This entry records formation energy and net spin moment per atom of 10 crystals of space group P-3m1. The values were calculated with PBE, using GPAW. The mean atomic mass needed no calculation beyond the formula.

```json
[
  {"crystal": "TiMnP2", "formation energy (eV/atom)": -0.827, "mean atomic mass (u)": 41.2, "net moment per atom (μB)": 0.6},
  {"crystal": "Ti3CrFe4S8", "formation energy (eV/atom)": -0.764, "mean atomic mass (u)": 42.2, "net moment per atom (μB)": 0.8},
  {"crystal": "VCuS2", "formation energy (eV/atom)": -0.557, "mean atomic mass (u)": 44.7, "net moment per atom (μB)": 0.5},
  {"crystal": "ZrHfVN3", "formation energy (eV/atom)": -1.399, "mean atomic mass (u)": 60.4, "net moment per atom (μB)": 0.1},
  {"crystal": "NiCu", "formation energy (eV/atom)": 0.032, "mean atomic mass (u)": 61.1, "net moment per atom (μB)": 0.2},
  {"crystal": "MnFeNi2Ge2", "formation energy (eV/atom)": -0.194, "mean atomic mass (u)": 62.2, "net moment per atom (μB)": 0.9},
  {"crystal": "TaMnP2", "formation energy (eV/atom)": -0.687, "mean atomic mass (u)": 74.5, "net moment per atom (μB)": 0.5},
  {"crystal": "Co6AgIr", "formation energy (eV/atom)": 0.154, "mean atomic mass (u)": 81.7, "net moment per atom (μB)": 1.4},
  {"crystal": "MnCo2RuSn2", "formation energy (eV/atom)": -0.040, "mean atomic mass (u)": 85.2, "net moment per atom (μB)": 0.9},
  {"crystal": "Mn2CdTe3", "formation energy (eV/atom)": -0.131, "mean atomic mass (u)": 100.8, "net moment per atom (μB)": 0.0}
]
```

In most pairs of crystals, the one with the higher formation energy also had the higher mean atomic mass. Ti3CrFe4S8 and ZrHfVN3 did not fit the tendency. Ti3CrFe4S8 had the higher formation energy, −0.764 eV/atom against −1.399 eV/atom, and still the lower mean atomic mass, 42.2 u against 60.4 u.